The data set covers 8 crystals that contain aluminium. For each crystal it gives Poisson's ratio, mean nearest-neighbour distance and bulk modulus, calculated with PBEsol using GPAW 26.7.0.

| crystal | structure | Poisson's ratio | mean nearest-neighbour distance (Å) | bulk modulus (GPa) |
|---|---|---|---|---|
| MnCr3AlGa | P4mm | 0.262 | 2.42 | 212.1 |
| Al3GaRu2 | C2 | 0.255 | 2.57 | 181.2 |
| Al2CuIr | P-6m2 | 0.301 | 2.58 | 160.8 |
| Al2GaInS6 | R3 | 0.305 | 2.40 | 95.1 |
| ScAl | CsCl type | 0.271 | 2.90 | 82.6 |
| AlSb | zinc blende | 0.273 | 2.66 | 54.3 |
| Al2GaSb3 | I-4m2 | 0.267 | 2.66 | 53.9 |
| Li2AlInTe4 | I-4 | 0.325 | 2.67 | 28.1 |

A larger mean nearest-neighbour distance tends to go with a lower bulk modulus. Al3GaRu2 and Al2GaInS6 run against this tendency. The mean nearest-neighbour distance of Al3GaRu2 is larger, at 2.57 Å against 2.40 Å. Yet its bulk modulus is higher, at 181.2 GPa against 95.1 GPa.